## Volume per atom and minimum direct gap of crystals of space group P4/mmm

Below are the volume per atom and minimum direct gap for 7 crystals of space group P4/mmm, calculated with PBEsol as implemented in VASP 6.6.1.

```
crystal    volume per atom (Å³)  minimum direct gap (eV)
Cs2PtCl4                 35.715                    2.067
Tl3I2Br                  33.576                    1.676
KMg4As2P                 24.307                    1.194
HfSnSO2                  16.840                    0.623
Ca2TiPbO6                13.096                    1.623
GaPb2SbO6                12.529                    0.721
CaTi2ZnO6                11.160                    1.105
```

On the whole, a larger minimum direct gap goes along with a larger volume per atom in this set. One pair that goes against the trend is CaTi2ZnO6 and HfSnSO2. The minimum direct gap is 1.105 eV for CaTi2ZnO6 and 0.623 eV for HfSnSO2, while the volume per atom is 11.160 Å³ and 16.840 Å³, so the volume per atom of CaTi2ZnO6 is smaller despite its larger minimum direct gap. The mean volume per atom is 13.406 Å³ over the 4 crystals that contain oxygen and 31.199 Å³ over the others.